Films with (100) faces: mean nearest-neighbour distance and surface energy

Here we have 12 films with (100) faces, and for each one the table lists the mean nearest-neighbour distance and surface energy, which we calculated with PBE in GPAW.

```
crystal          crystal structure    film  mean nearest-neighbour distance (Å)  surface energy (J/m²)
GaIn2Sb3(100)                I-4m2   6.9 Å                                 2.78                   0.40
HfNF(100)                   Pmn2_1   6.6 Å                                 2.00                   1.54
GeO2(100)                   rutile  11.2 Å                                 1.88                   0.82
GaAlAs2(100)                Pmn2_1   8.1 Å                                 2.46                   0.55
Zr3Ga2(100)                 P4/mbm  11.0 Å                                 2.74                   1.98
AlGa(100)                     Aem2  18.3 Å                                 2.55                   0.66
Ta2Ga3(100)                   P4/m  22.4 Å                                 2.69                   1.49
CuAgAs2Te2(100)             Pmn2_1   8.7 Å                                 2.51                   0.24
TaPd3(100)                  I4/mmm   5.9 Å                                 2.70                   2.14
Ti2SiC(100)                 Pmn2_1   7.5 Å                                 2.11                   1.96
SiO2(100)                   rutile  10.6 Å                                 1.76                   0.96
TaV(100)                      Cmmm   8.0 Å                                 2.62                   2.37
```

So here the surface energy doesn't follow the mean nearest-neighbour distance in any obvious way. The 3 crystals that contain tantalum have a mean surface energy of 2.00 J/m², and the rest have one of 1.01 J/m². Among these crystals, TaV(100) has the highest surface energy, 2.37 J/m², while CuAgAs2Te2(100) has the lowest, 0.24 J/m².